Table of maximum atomic spin moments for crystals that contain titanium

I calculated the maximum atomic spin moments of 16 crystals that contain titanium with PBEsol, using VASP, and the values are collected in the table below. I should mention that the geometries were relaxed beforehand with PBE. Unlike the other columns, the mean atomic mass needs no calculation. The formula determines it.

<table>
<tr><th>crystal</th><th>mean atomic mass (u)</th><th>max. spin moment of an atom (μB)</th></tr>
<tr><td>CeTi2Ga2Sb (P4mm)</td><td>82.84</td><td>0.69</td></tr>
<tr><td>TiInAs2 (P3m1)</td><td>78.13</td><td>0.65</td></tr>
<tr><td>TiTaNi4 (F-43m)</td><td>77.26</td><td>0.01</td></tr>
<tr><td>TiRuPb2O6 (P4/mmm)</td><td>65.93</td><td>0.49</td></tr>
<tr><td>La2TiFeO6 (Fm-3m)</td><td>47.75</td><td>3.61</td></tr>
<tr><td>Ba2Ca2TiRuO8 (Amm2)</td><td>45.12</td><td>1.35</td></tr>
<tr><td>Ti2Nb3VN6 (Cm)</td><td>42.45</td><td>0.00</td></tr>
<tr><td>Zr2TiCrN4 (P2/m)</td><td>42.29</td><td>2.01</td></tr>
<tr><td>TiCo2WO8 (Amm2)</td><td>39.80</td><td>2.78</td></tr>
<tr><td>TiInF4 (P-43m)</td><td>39.78</td><td>0.86</td></tr>
<tr><td>TiNbMo2O8 (C2/m)</td><td>38.39</td><td>0.55</td></tr>
<tr><td>YTiO3 (R3c)</td><td>36.95</td><td>0.80</td></tr>
<tr><td>Y2TiAlO6 (Fm-3m)</td><td>34.87</td><td>0.39</td></tr>
<tr><td>TiNbO4 (P-42_1m)</td><td>34.13</td><td>0.00</td></tr>
<tr><td>TiNbV2O8 (Cmm2)</td><td>30.89</td><td>1.41</td></tr>
<tr><td>Ti2O3 (P-31c)</td><td>28.75</td><td>0.05</td></tr>
</table>

I looked for a trend between mean atomic mass and maximum atomic spin moment, but the values look scattered. Ti2Nb3VN6 and Zr2TiCrN4 have nearly the same mean atomic mass (42.45 u and 42.29 u), but their maximum atomic spin moments differ clearly: 0.00 μB and 2.01 μB. Calculations of this kind do not tell us whether all of these crystals can actually be made, and some of them exist only on paper.